We calculated the effective electron masses of 10 crystals of four elements. The calculations used PBEsol+D3 and were run in GPAW. The crystal structures were relaxed beforehand with another method, PBEsol. The calculations do not give the mean atomic mass. It is derived from the formula of each crystal.

| crystal | structure | electron mass (mₑ) | mean atomic mass (u) |
|---|---|---|---|
| AlGa5As3P3 | Cm | 0.11 | 57.8 |
| AlAgSeS | I2_12_12_1 | 0.17 | 61.5 |
| NaCuH2O2 | C2 | 1.10 | 20.1 |
| Mg3ZnCd2Te6 | P31m | 0.11 | 94.1 |
| Mg3Zn2CdTe6 | P31m | 0.11 | 90.1 |
| AlGaInAs3 | Imm2 | 0.04 | 72.7 |
| CsCuH2O2 | C2 | 0.67 | 38.4 |
| Cs2Pb2Br3Cl3 | P-4m2 | 0.22 | 102.6 |
| Si3SnSe4S4 | P1 | 0.40 | 53.9 |
| MgGa4CdO8 | F-43m | 0.24 | 38.8 |

The effective electron mass ranges from 0.04 mₑ for AlGaInAs3 to 1.10 mₑ for NaCuH2O2. In general, a larger effective electron mass goes with a lower mean atomic mass. Compare Cs2Pb2Br3Cl3 with AlGa5As3P3. The effective electron mass is 0.22 mₑ for Cs2Pb2Br3Cl3 and 0.11 mₑ for AlGa5As3P3. The mean atomic mass is 102.6 u for Cs2Pb2Br3Cl3 and 57.8 u for AlGa5As3P3, so it is higher for the crystal with the larger effective electron mass. Of the crystals in the table, 3 contain oxygen. They average 0.67 mₑ in effective electron mass. The remaining crystals average 0.17 mₑ.